## Values of band gap and volume per atom for crystals of space group P3m1

The table below lists the band gap and volume per atom of 9 crystals of space group P3m1, calculated with PBEsol+D3(BJ) in GPAW 26.7.0. Unlike the other columns, the mean atomic mass is derived from the formula rather than from the calculations. Measured band gaps are usually larger than those obtained with PBEsol+D3(BJ).

\begin{tabular}{lrrr}
\hline
crystal & mean atomic mass (u) & band gap (eV) & volume per atom (Å³) \\
\hline
SrMg2CO & 32.8 & 0.0 & 14.9 \\
Hg2PI & 139.8 & 0.0 & 30.0 \\
AlIn2Sb2As & 95.8 & 0.0 & 29.4 \\
GaInN2 & 53.1 & 0.3 & 13.3 \\
Al3Sb2As & 66.6 & 0.5 & 26.2 \\
Ga3InSb4 & 101.4 & 0.0 & 28.9 \\
AlGa2P3 & 43.2 & 1.4 & 20.1 \\
Zn4TeSe3 & 78.3 & 0.6 & 22.9 \\
ZnGeAsP & 61.0 & 0.0 & 20.6 \\
\hline
\end{tabular}

Crystals with a larger volume per atom generally have a higher mean atomic mass as well. Compared with GaInN2, SrMg2CO has a larger volume per atom (14.9 Å³ versus 13.3 Å³) but a lower mean atomic mass (32.8 u versus 53.1 u), contrary to the general pattern.